## Band gaps in crystals of space group Pm that contain sulfur

For 13 crystals of space group Pm that contain sulfur I give here the band gaps. The values come from my own calculations with PBEsol, run in ABINIT 10.8.3. Mean atomic masses are taken from the formula of each crystal. They are not calculated results.

\begin{tabular}{lrr}
\hline
crystal & band gap (eV) & mean atomic mass (u) \\
\hline
Cd4Se3S & 0.576 & 89.83 \\
Zn6Be2TeSeS6 & 0.921 & 50.58 \\
Nb3V3S8 & 0.000 & 49.14 \\
Zn4SeS3 & 1.753 & 54.58 \\
Hg4Se3S & 0.000 & 133.92 \\
Cs4Hg2TeS3 & 1.730 & 115.66 \\
Cs4Hg2Te3S & 1.715 & 134.77 \\
Al4TeSeS2 & 1.547 & 47.33 \\
Ga4TeSeS2 & 1.146 & 68.70 \\
Cd4SeS3 & 0.830 & 78.10 \\
ZnBe3SO3 & 1.418 & 21.56 \\
Zn4Se3S & 1.371 & 66.31 \\
Mg4Se3S & 2.671 & 45.77 \\
\hline
\end{tabular}

The band gap does not follow the mean atomic mass in any clear way here. Some of these crystals exist only on paper, and calculations like these do not show whether all of them can be made.